**Computed volume per atom, elastic constant C12 and Poisson's ratio for a set of crystals of space group P-6m2**

For 10 crystals of space group P-6m2, the volume per atom, elastic constant C12 and Poisson's ratio were calculated with PET-MAD-S 1.6, using UPET 0.3.1. The table collects the results.

```
crystal     volume per atom (Å³)  C12 (GPa)  Poisson's ratio
Sr2Ag2SbAs                26.759       42.1             0.24
Li2Be2SbAs                17.735       53.1             0.25
Nb2SeS                    16.593       91.2             0.26
V2W3N5                     9.540      199.9             0.28
AlW6SiC4                  12.120      156.9             0.31
Rh9Mo                     13.972      159.1             0.31
Cs3Br2Cl                  46.388        9.9             0.31
ScZn2Se3F                 17.622       85.8             0.39
HfGaN2F                   11.993      181.8             0.40
InAg2Sn                   21.331       55.0             0.43
```

Crystals with a higher elastic constant C12 mostly have a smaller volume per atom. The tendency does not hold for Rh9Mo and AlW6SiC4. The elastic constant C12 of Rh9Mo is higher (159.1 GPa against 156.9 GPa), but its volume per atom is larger (13.972 Å³ against 12.120 Å³). The highest elastic constant C12 belongs to V2W3N5 (199.9 GPa), the lowest elastic constant C12 to Cs3Br2Cl (9.9 GPa).